# Table of minimum direct gaps: crystals that contain aluminium

Using VASP at the HSE06 level, I obtained the minimum direct gaps of 16 crystals that contain aluminium, as listed below. I took the crystal structures from earlier relaxations with PBEsol. I did not calculate the mean atomic mass. It is fixed by the chemical formula alone.

```
crystal     structure  minimum direct gap (eV)  mean atomic mass (u)
AlB4P4N           R3m                      2.9                  20.8
ScAl3N4          P3m1                      4.4                  22.7
GaAl3N4          P3m1                      4.7                  25.8
ScZn2Al3O8       R-3m                      5.5                  27.5
ScAl2GaN4       P-42m                      4.7                  28.1
MgAl2S4        spinel                      3.5                  29.5
ScAl2Ga3N6       P3m1                      3.9                  32.7
Al2InP3          Imm2                      2.4                  43.6
Al3As2P          P3m1                      3.0                  43.6
AlBAs2            R3m                      1.3                  46.9
AlIn2N3        Cmc2_1                      2.1                  49.8
AlIn2N3         P-3m1                      2.4                  49.8
Al2GaAs2P        P3m1                      2.3                  50.8
AlBiS3            R3c                      2.6                  66.4
Ga3AlAs4        P-43m                      1.7                  67.0
AlIn5Sb6        P-4m2                      0.7                 111.0
```

In most cases, the crystal with the higher mean atomic mass has the smaller minimum direct gap. I note an exception in ScAl2GaN4 and AlB4P4N: ScAl2GaN4 has the higher mean atomic mass (28.1 u, against 20.8 u for AlB4P4N), while its minimum direct gap of 4.7 eV is larger than the 2.9 eV of AlB4P4N.

Among these crystals, the minimum direct gap of ScZn2Al3O8 is largest, at 5.5 eV, while that of AlIn5Sb6 is smallest, at 0.7 eV. The mean minimum direct gap is 4.6 eV among the 4 crystals that contain scandium and 2.5 eV among the others.